We calculated the band gaps of 7 crystals of space group P4mm that contain oxygen with G0W0@PBE in VASP, and the table summarizes the results. Structural relaxation was done beforehand with rev-vdW-DF2. No calculation was needed for the mean atomic mass, since it follows from the formula.

```
crystal  band gap (eV)  mean atomic mass (u)
SnPbO2             1.1                    89
GePbO2             1.4                    78
GeSnO2             1.2                    56
ZnSnO2             2.4                    54
MgSnO2             2.7                    44
LiSbO2             2.4                    40
MgGeO2             2.6                    32
```

Of all the crystals listed, MgSnO2 has the largest band gap, at 2.7 eV. The smallest value belongs to SnPbO2, at 1.1 eV. Crystals with a larger band gap mostly have a lower mean atomic mass, though this is a tendency and not a strict rule. The trend does not hold for GePbO2 and GeSnO2. The band gap is 1.4 eV for GePbO2 and 1.2 eV for GeSnO2, while the mean atomic mass is 78 u and 56 u respectively, so the mean atomic mass of GePbO2 is higher.